## Table of computed net spin moment per atom and degree of spin polarisation near the Fermi level for crystals that contain iron

We report the net spin moment per atom and degree of spin polarisation near the Fermi level of 7 crystals that contain iron. Every value results from a calculation with r2SCAN+rVV10 in VASP.

```
crystal           structure  net moment per atom (μB)  degree of spin polarisation (%)
NbFePb2O6            P4/mmm                      0.48                            60.59
Ga2Fe2Te5             P-3m1                      0.81                            62.65
LaFeTe3    cubic perovskite                      0.67                            64.04
FeCoNi2             Heusler                      1.59                            67.47
FeNi3                  R-3m                      1.23                            70.38
Fe3Pd            Cu3Au type                      2.29                            70.57
ZnFeSe2               P-4m2                      1.00                            99.92
```

With 2.29 μB, Fe3Pd reaches the largest net spin moment per atom of the set. NbFePb2O6 marks the other end with 0.48 μB. The net spin moment per atom and the degree of spin polarisation near the Fermi level follow a common trend: where the net spin moment per atom is larger, the degree of spin polarisation near the Fermi level is usually higher too. The trend does not hold for FeCoNi2 and ZnFeSe2. Although the net spin moment per atom of FeCoNi2 is larger (1.59 μB against 1.00 μB), its degree of spin polarisation near the Fermi level is lower (67.47 % against 99.92 %).